# Computed values for crystals of space group Pm: minimum direct gaps

The minimum direct gaps of 7 crystals of space group Pm are shown below. They were computed with VASP at the r2SCAN level. Before the calculations, all structures were relaxed with PBEsol. Unlike the other values, the mean atomic mass follows directly from the formula.

| crystal | mean atomic mass (u) | minimum direct gap (eV) |
|---|---|---|
| Si4GeSnN8 | 30 | 3.413 |
| TiSiGeN4 | 29 | 2.696 |
| HfSiGeN4 | 48 | 2.631 |
| ZrSiGeN4 | 35 | 2.523 |
| Ge3Sn3N8 | 49 | 1.232 |
| BaSrIn2As2 | 101 | 0.887 |
| SiGePbN4 | 52 | 0.812 |

The smallest minimum direct gap is found for SiGePbN4, with 0.812 eV. The largest is found for Si4GeSnN8, with 3.413 eV. Crystals with a higher mean atomic mass mostly have a smaller minimum direct gap. Compare Si4GeSnN8 and TiSiGeN4. The mean atomic mass is 30 u for Si4GeSnN8 and 29 u for TiSiGeN4. The minimum direct gap is 3.413 eV for Si4GeSnN8 and 2.696 eV for TiSiGeN4. So Si4GeSnN8 has the higher mean atomic mass but the larger minimum direct gap.